### Films with (100) faces: net spin moment per atom, density of states near the Fermi level and work function

We calculate the net spin moment per atom, density of states near the Fermi level and work function of 9 films with (100) faces with LDA in VASP 6.6.1, and the following table reports the results. Before these calculations, we relax the crystal structures with PBE.

| crystal | crystal structure | film | net moment per atom (μB) | DOS within 0.2 eV of the Fermi level (states/eV per atom) | work function (eV) |
|---|---|---|---|---|---|
| CaMnSi(100) | P4/nmm | 3.9 Å | 1.025 | 0.99 | 2.906 |
| LaCoSi(100) | P4/nmm | 10.1 Å | 0.000 | 0.60 | 3.206 |
| TaMn(100) | Cmmm | 11.1 Å | 0.660 | 0.90 | 3.966 |
| AlCo(100) | – | 8 Å, Al at the surface | 0.239 | 1.10 | 4.554 |
| Mn2SiGe(100) | P2_1 | 13.8 Å | 0.683 | 0.75 | 4.576 |
| MnGeSn(100) | P4/nmm | 10.8 Å | 0.835 | 0.99 | 4.609 |
| Fe2CoNi(100) | Imm2 | 7.4 Å | 1.910 | 1.05 | 4.619 |
| MnGaGe(100) | P4/nmm | 9.9 Å | 0.764 | 0.53 | 4.771 |
| Ni2CuPt(100) | – | 9 Å, Cu at the surface | 0.355 | 1.53 | 5.222 |

- For the work function, Ni2CuPt(100) marks the upper end of the table at 5.222 eV, and CaMnSi(100) marks the lower end at 2.906 eV.
- In this table the work function and the density of states near the Fermi level show no clear relation.
- For the 3 crystals that contain silicon, the work function averages 3.563 eV. The remaining crystals average 4.623 eV.